This table collects ionisation energy, band gap and electron affinity for 9 films with (010) faces that contain oxygen, each calculated with AM05 in SIESTA 5.4.2. Before these calculations, all structures had been relaxed with PBEsol.

```json
[
  {"crystal": "Ba2TaBiO6(010)", "crystal structure": "C2/m", "film": "6.0 Å", "ionisation energy (eV)": 4.91, "band gap (eV)": 3.16, "electron affinity (eV)": 1.75},
  {"crystal": "TaAlO4(010)", "crystal structure": "Pbcn", "film": "5.6 Å", "ionisation energy (eV)": 7.39, "band gap (eV)": 4.39, "electron affinity (eV)": 3.00},
  {"crystal": "VTlO3(010)", "crystal structure": "Pbcm", "film": "5.5 Å", "ionisation energy (eV)": 6.87, "band gap (eV)": 3.10, "electron affinity (eV)": 3.76},
  {"crystal": "ZrO2(010)", "crystal structure": "Pnma", "film": "5.1 Å", "ionisation energy (eV)": 5.57, "band gap (eV)": 3.56, "electron affinity (eV)": 2.01},
  {"crystal": "Ge2PNO(010)", "crystal structure": "Cc", "film": "12.4 Å", "ionisation energy (eV)": 5.50, "band gap (eV)": 1.36, "electron affinity (eV)": 4.14},
  {"crystal": "SiGeAs2O(010)", "crystal structure": "Cc", "film": "12.7 Å", "ionisation energy (eV)": 5.09, "band gap (eV)": 0.89, "electron affinity (eV)": 4.21},
  {"crystal": "TaNbO5(010)", "crystal structure": "Cm", "film": "9.6 Å", "ionisation energy (eV)": 5.89, "band gap (eV)": 1.95, "electron affinity (eV)": 3.94},
  {"crystal": "MgSnO2(010)", "crystal structure": "P2_1/m", "film": "3.5 Å", "ionisation energy (eV)": 4.43, "band gap (eV)": 1.72, "electron affinity (eV)": 2.71},
  {"crystal": "YTaO4(010)", "crystal structure": "P2/c", "film": "16.3 Å", "ionisation energy (eV)": 7.38, "band gap (eV)": 4.04, "electron affinity (eV)": 3.33}
]
```

On the whole, band gap follows ionisation energy: where the ionisation energy is higher, the band gap tends to be larger. Compare VTlO3(010) with ZrO2(010). VTlO3(010) has the higher ionisation energy, 6.87 eV against 5.57 eV, and still its band gap of 3.10 eV is smaller than the 3.56 eV of ZrO2(010). Of all entries, TaAlO4(010) has the highest ionisation energy (7.39 eV) and MgSnO2(010) the lowest (4.43 eV).